The table below lists the mean nearest-neighbour distance and energy above the bulk of 15 single layers, and every value in it was calculated with PET-OMat-S+D3(BJ) in UPET.

```
crystal,mean nearest-neighbour distance (Å),energy above the bulk (J/m²)
PbI2,3.245,0.19
MnBi2Te4,2.974,0.41
Sb6Te7Se2,2.918,0.39
CuAgI2,2.709,0.36
Sn4Se3S5,2.619,0.33
ZrCl2,2.599,0.31
TiPbI3Cl3,2.596,0.18
Zr3TiSe8,2.559,0.39
Zr3HfS8,2.550,0.41
Ga2InSe3,2.520,0.30
As,2.499,0.64
ScAlCl6,2.359,0.18
WMoO4,2.050,0.40
VBiC2,2.022,0.63
MnC2O6,1.363,0.10
```

Reading down the column, we find that the energy above the bulk is highest for As, at 0.64 J/m², and lowest for MnC2O6, at 0.10 J/m². Knowing the mean nearest-neighbour distance of a crystal in this table does not tell us much about its energy above the bulk, since the two show no clear relation here.